**Computed band gap and density for crystals of space group C2/m that contain chlorine**

Calculated values of band gap and density for 19 crystals of space group C2/m that contain chlorine are collected in the table. The calculations used PBE+D3(BJ) in VASP 6.6.1. Unlike the other columns, the mean atomic mass comes from the formula, not from the calculations.

| crystal | band gap (eV) | density (g/cm³) | mean atomic mass (u) |
|---|---|---|---|
| Bi4AsTe4Cl | 0.000 | 7.7 | 145.7 |
| AuBiCl4 | 1.076 | 5.3 | 91.3 |
| LuAuCl4 | 1.669 | 5.2 | 85.6 |
| BiCl3 | 3.134 | 4.2 | 78.8 |
| AgBiCl4 | 1.665 | 4.6 | 76.4 |
| TaCl4 | 1.075 | 4.4 | 64.5 |
| AgSbCl4 | 1.637 | 3.8 | 61.9 |
| InAgCl4 | 1.796 | 4.0 | 60.7 |
| ZnCd2Cl6 | 3.554 | 3.9 | 55.9 |
| InCuCl4 | 0.518 | 3.9 | 53.4 |
| CuAsCl4 | 0.327 | 3.4 | 46.7 |
| NaInCl4 | 3.233 | 3.0 | 46.6 |
| MgCdCl4 | 3.902 | 3.3 | 46.4 |
| AlAgCl4 | 2.946 | 3.4 | 46.1 |
| GaCuCl4 | 0.731 | 3.6 | 45.8 |
| Ca2ZnCl6 | 4.392 | 2.6 | 39.8 |
| Sc5Cl8 | 0.000 | 2.8 | 39.1 |
| CaMg2Cl6 | 5.103 | 2.3 | 33.5 |
| HgH4C4N2Cl2 | 2.278 | 3.4 | 27.0 |

Bi4AsTe4Cl shows the highest density here (7.7 g/cm³), CaMg2Cl6 the lowest (2.3 g/cm³). Crystals with a higher mean atomic mass mostly have a higher density as well, though not without exceptions. NaInCl4 runs against this: its mean atomic mass is higher than that of GaCuCl4 (46.6 u against 45.8 u), yet its density, 3.0 g/cm³, is lower than the 3.6 g/cm³ of GaCuCl4. Why is NaInCl4 less dense than GaCuCl4 despite its heavier atoms? Its volume per atom is 25.538 Å³, against 21.107 Å³ for GaCuCl4, and since density is mean atomic mass over volume per atom, this larger volume is the reason. A mean density of 5.5 g/cm³ belongs to the 4 crystals that contain bismuth. For the remaining crystals it is 3.5 g/cm³.

Keep in mind that PBE+D3(BJ) usually gives band gaps smaller than those measured.